**The degree of spin polarisation near the Fermi level and density of states near the Fermi level of crystals that contain sulfur**

The table below lists the degree of spin polarisation near the Fermi level and density of states near the Fermi level of 11 crystals that contain sulfur, calculated with PBEsol in FLEUR. The geometries entering these calculations come from a prior relaxation with PBE.

```
crystal     structure  degree of spin polarisation (%)  DOS within 0.2 eV of the Fermi level (states/eV per atom)
CaNiSO           Pmmm                             60.1                                                       0.56
HoS         rock salt                             97.2                                                       8.09
VSi2BiS2         P4mm                             41.1                                                       0.54
TiS       zinc blende                             41.2                                                       1.38
NdS         rock salt                             96.2                                                       7.19
V2SeS           P-6m2                             24.5                                                       0.87
ErS         NiAs type                             96.3                                                       7.73
TbS         rock salt                             93.7                                                       4.81
ErS         rock salt                             97.6                                                       7.49
TiCrS2          P-3m1                             10.4                                                       0.79
VTl2CS          P-6m2                             72.4                                                       0.59
```

In most cases, a crystal with a higher density of states near the Fermi level also has a higher degree of spin polarisation near the Fermi level, though this should be read as a tendency rather than a strict rule. V2SeS is one case that doesn't fit. Its density of states near the Fermi level of 0.87 states/eV per atom is higher than the 0.56 states/eV per atom of CaNiSO. Its degree of spin polarisation near the Fermi level of 24.5 % is lower than the 60.1 % of CaNiSO. Of the crystals in the table, HoS has the highest density of states near the Fermi level, 8.09 states/eV per atom, and VSi2BiS2 the lowest, 0.54 states/eV per atom.